Crystals that contain vanadium: calculated mean nearest-neighbour distance and density

Listed below are 11 crystals that contain vanadium together with their mean nearest-neighbour distance and density. These values were obtained from PET-OMat-S calculations in UPET. The mean atomic mass listed in the table is obtained from the formula and not from the calculations.

```
crystal       structure  mean nearest-neighbour distance (Å)  density (g/cm³)  mean atomic mass (u)
NbVW2              P2/m                                2.713             13.3                 127.9
VAgO3               R-3                                1.906              5.5                  41.4
VSi2B               R3m                                2.228              3.9                  29.5
TiVCo2Si2        P2_1/m                                2.361              6.0                  45.5
VWSi       half-Heusler                                2.564              8.4                  87.6
VCu2               Immm                                2.477              8.1                  59.3
V3Cr2N5            C2/m                                2.031              6.2                  32.7
V2S5               Pmmn                                2.141              2.3                  37.5
Sr2NbVO6         P4/mmm                                2.169              5.3                  41.5
TaVSe4             Cmmm                                2.505              6.7                  91.3
TaV2C3            P-62c                                2.150              8.8                  53.1
```

A tendency is apparent: where the mean atomic mass is higher, the mean nearest-neighbour distance is usually larger as well. The tendency is not followed by VAgO3 and VSi2B. Here VAgO3 has the higher mean atomic mass, 41.4 u compared with 29.5 u, while its mean nearest-neighbour distance of 1.906 Å is smaller than the value of 2.228 Å for VSi2B. Of the crystals in the table, NbVW2 has the largest mean nearest-neighbour distance, at 2.713 Å, and VAgO3 has the smallest, at 1.906 Å.